## Calculated maximum atomic spin moment and density of states near the Fermi level for point defects in crystals that contain titanium

The maximum atomic spin moment and density of states near the Fermi level given below were computed for 19 point defects in crystals that contain titanium at the r2SCAN level, with the unnamed code used for all runs.

```
crystal     crystal structure                                       defect  max. spin moment of an atom (μB)  DOS within 0.4 eV of the Fermi level (states/eV per atom)
TiPt3              Cu3Au type                   Fe-doped, cell of 32 atoms                             2.718                                                      0.545
Sr2TiNbO6              P4/mmm                   Mn-doped, cell of 40 atoms                             4.015                                                      0.180
Ti4As3                  I-43d                   Mn-doped, cell of 28 atoms                             3.790                                                      0.710
TiCo                CsCl type  middle pair of Fe dopants, cell of 32 atoms                             1.435                                                      0.573
TiAlCo2               Heusler                   Si-doped, cell of 32 atoms                             0.878                                                      0.331
ZrTi2N3                I4/mmm                    V-doped, cell of 30 atoms                             1.554                                                      0.383
TiNbCN                  P-6m2                                     11.1% Mn                             3.555                                                      0.432
TiRu                CsCl type                                     6.25% Mn                             3.999                                                      0.300
ZrTiH2                   Pmmm                   Mn-doped, cell of 32 atoms                             3.327                                                      0.460
TiCoSi                  P-62m                   As-doped, cell of 27 atoms                             0.573                                                      0.597
Ti3Al8W                  Amm2                   Mn-doped, cell of 36 atoms                             3.341                                                      0.467
HfTi2CN2                 Imm2                   Mn-doped, cell of 30 atoms                             3.758                                                      0.330
Ti4Co7Ge6               Im-3m                                     14.3% Au                             1.151                                                      0.604
NaTiWO4                     –          Na vacancy, sheet, cell of 27 atoms                             0.334                                                      0.284
Ti3Ni13                 P-6m2                   Fe-doped, cell of 48 atoms                             2.640                                                      0.765
TiAu2                  I4/mmm                   Mn-doped, cell of 27 atoms                             4.373                                                      0.500
HfTiSi2Ge2               F222                   Mn-doped, cell of 36 atoms                             3.269                                                      0.328
TiN                 rock salt                   Cr-doped, cell of 32 atoms                             2.349                                                      0.399
Ti2GaN               P6_3/mmc                   Fe-doped, cell of 32 atoms                             2.909                                                      0.422
```

The largest maximum atomic spin moment in the table is found for Mn-doped TiAu2 (4.373 μB), and the smallest maximum atomic spin moment for the Na vacancy in NaTiWO4 (0.334 μB). When density of states near the Fermi level is compared with maximum atomic spin moment, no clear pattern is found for these crystals. A mean maximum atomic spin moment of 1.009 μB is obtained for the 4 crystals that contain cobalt, compared with 3.062 μB for the others. Although the density of states near the Fermi level is nearly equal for Si-doped TiAlCo2 (0.331 states/eV per atom) and Mn-doped HfTi2CN2 (0.330 states/eV per atom), their maximum atomic spin moment differs clearly: 0.878 μB against 3.758 μB.